# Table of surface energy, density of states near the Fermi level, work function and mean nearest-neighbour distance for films with (10-10) faces that contain nitrogen

For 9 films with (10-10) faces that contain nitrogen, surface energy, density of states near the Fermi level, work function and mean nearest-neighbour distance were computed using PBEsol in Quantum ESPRESSO, and the results are collected below.

| crystal | crystal structure | film | surface energy (J/m²) | DOS within 0.2 eV of the Fermi level (states/eV per atom) | work function (eV) | mean nearest-neighbour distance (Å) |
|---|---|---|---|---|---|---|
| Ta2WN3(10-10) | P-62m | 4.5 Å | 3.2 | 0.65 | 4.513 | 1.9865 |
| Zr2AlN(10-10) | P6_3/mmc | 5.6 Å | 2.2 | 0.76 | 4.109 | 2.3265 |
| Ta5NbN6(10-10) | P-62m | 13.5 Å | 3.5 | 0.38 | 4.672 | 2.0429 |
| HfTiN2(10-10) | P-3m1 | 8.9 Å | 2.8 | 0.41 | 3.922 | 2.0493 |
| TaN(10-10) | P-62m | 16.5 Å | 3.0 | 0.24 | 4.447 | 2.0752 |
| TiN(10-10) | NiAs type | 10.1 Å | 2.5 | 0.42 | 3.265 | 2.0592 |
| Zr2TiN3(10-10) | P-3m1 | 5.5 Å | 2.9 | 0.59 | 3.595 | 2.0290 |
| Ti3CN2(10-10) | P-3m1 | 10.4 Å | 3.4 | 0.38 | 3.861 | 2.0046 |
| TaNbN2(10-10) | P-3m1 | 7.5 Å | 2.4 | 0.46 | 4.302 | 2.1400 |

Of all entries, Zr2AlN(10-10) has the largest mean nearest-neighbour distance (2.3265 Å) and Ta2WN3(10-10) the smallest (1.9865 Å). A higher surface energy tends to come with a smaller mean nearest-neighbour distance in this set. Compare Ta5NbN6(10-10) with Ta2WN3(10-10). The surface energy of Ta5NbN6(10-10) is 3.5 J/m², that of Ta2WN3(10-10) 3.2 J/m², and yet the mean nearest-neighbour distance of Ta5NbN6(10-10) (2.0429 Å) is larger than that of Ta2WN3(10-10) (1.9865 Å).